# Films with (010) faces compared by electron affinity, ionisation energy and band gap

Each row of the table is one of 12 films with (010) faces, and the columns give the electron affinity, ionisation energy and band gap. These values were obtained by calculation with PBE in CP2K 2026.2. Before these calculations, the crystal structures had been relaxed with a different method, PBEsol.

```
crystal                crystal structure                    film  electron affinity (eV)  ionisation energy (eV)  band gap (eV)
SrTaNO2(010)                      Pmc2_1                  11.5 Å                    3.65                   5.547            1.9
Ge2N2O(010)                       Cmc2_1                   8.7 Å                    4.67                   6.531            1.9
AlGaB2N4(010)                         Cm                   5.7 Å                    2.88                   5.423            2.5
KLaC2O6(010)                        C2/m                  10.1 Å                    2.25                   6.119            3.9
SnSiO4(010)                         Cmmm                   9.7 Å                    5.55                   6.920            1.4
Sc5Al5In10As4N16(010)                  –  8 Å, As at the surface                    4.41                   5.491            1.1
TaAlO4(010)                         Pbcn                   5.6 Å                    2.99                   7.494            4.5
SiGe(010)                           Ama2        22.2 Å, H-capped                    3.87                   4.570            0.7
SiGe3Sn2(010)                         Cm         6.3 Å, H-capped                    3.12                   4.379            1.3
Y2Sc3N5(010)                        Immm                   4.7 Å                    2.52                   3.046            0.5
YTaO4(010)                          P2/c                  16.3 Å                    3.51                   7.648            4.1
YScIn2N4(010)                         Cm                   6.6 Å                    3.74                   4.087            0.3
```

A crystal with a higher ionisation energy will, more often than not, also have a larger band gap. The trend breaks for SnSiO4(010) and AlGaB2N4(010): SnSiO4(010) has a higher ionisation energy (6.920 eV, against 5.423 eV for AlGaB2N4(010)), but the band gap of SnSiO4(010) is smaller, at 1.4 eV against 2.5 eV.